## On the formation energy and band gap of crystals that contain silicon

The following table gathers calculated formation energy and band gap for 14 crystals that contain silicon. The calculations were performed in SIESTA at the PBE+D3(BJ) level.

\begin{tabular}{lrrr}
\hline
crystal & structure & formation energy (eV/atom) & band gap (eV) \\
\hline
Li2BeSiO4 & Pc & -2.6468 & 6.08 \\
MgSiSb2 & Pna2\_1 & 0.0368 & 0.83 \\
KAgSiF6 & F-43m & -2.6429 & 3.38 \\
SiC & zinc blende & -0.2902 & 1.36 \\
SiSe2 & Ibam & -0.3766 & 1.63 \\
LiAlSi2N4 & I-4 & -1.4119 & 3.23 \\
Cd2SiGeO6 & R3 & -1.7485 & 1.90 \\
SiS2 & CdI2 type & -0.8929 & 1.32 \\
SiC & P3m1 & -0.2889 & 1.74 \\
MgSiN2 & R3m & -1.0498 & 1.48 \\
MgSiO3 & R-3 & -2.7870 & 5.86 \\
SiSnC2 & P3m1 & 0.4440 & 0.97 \\
SiSeS & Ima2 & -0.5576 & 2.07 \\
SiP2O7 & P6\_3/m & -2.1349 & 5.72 \\
\hline
\end{tabular}

- Taken as a whole, the table shows the band gap decreasing as the formation energy increases, albeit not in every case.
- The tendency does not hold for SiC (P3m1) and SiS2. Although the formation energy of SiC (P3m1) is higher (-0.2889 eV/atom as against -0.8929 eV/atom), its band gap of 1.74 eV is larger than the 1.32 eV of SiS2.
- The band gap ranges from 0.83 eV for MgSiSb2 to 6.08 eV for Li2BeSiO4.
- With formation energies of -2.6468 eV/atom and -2.6429 eV/atom, Li2BeSiO4 and KAgSiF6 are hardly distinguishable in this respect, yet the band gap is 6.08 eV for the one and 3.38 eV for the other.